The Poisson's ratio, elastic constant C44, elastic constant C33 and minimum optical phonon frequency shown in the table for 10 crystals of space group P3m1 that contain nitrogen are not measured but computed, using PET-OMAD-S as implemented in UPET 0.3.1.

```
crystal     Poisson's ratio  C44 (GPa)  C33 (GPa)  min. optical phonon at Γ (cm⁻¹)
Sc3GaIn4N8            0.340       47.1        200                             40.2
Hf3VC2N2              0.306       49.5        639                             57.6
Ti2VCN2               0.249      191.9        448                            169.2
B3AsPN                0.239      127.6        467                            153.9
Ta2V2CN               0.326       64.8        389                             53.0
AlBPN                 0.247       69.0        385                            169.0
Hf2NbC2N              0.231      193.4        432                            111.1
TaNb5CN5              0.300      186.7        428                             80.2
HfTiNbN3              0.280      195.9        402                            121.7
Al2Ga4PN5             0.281       76.0        309                             63.0
```

On the whole, the Poisson's ratio and the minimum optical phonon frequency move in opposite directions: where the Poisson's ratio is higher, the minimum optical phonon frequency is mostly lower, with some exceptions. Ti2VCN2 and Hf2NbC2N run against this tendency. Ti2VCN2 has the higher Poisson's ratio (0.249 against 0.231), while its minimum optical phonon frequency of 169.2 cm⁻¹ is higher than the 111.1 cm⁻¹ of Hf2NbC2N.

These calculations cannot tell us whether each of the crystals can be made, and some of them have so far existed only on paper.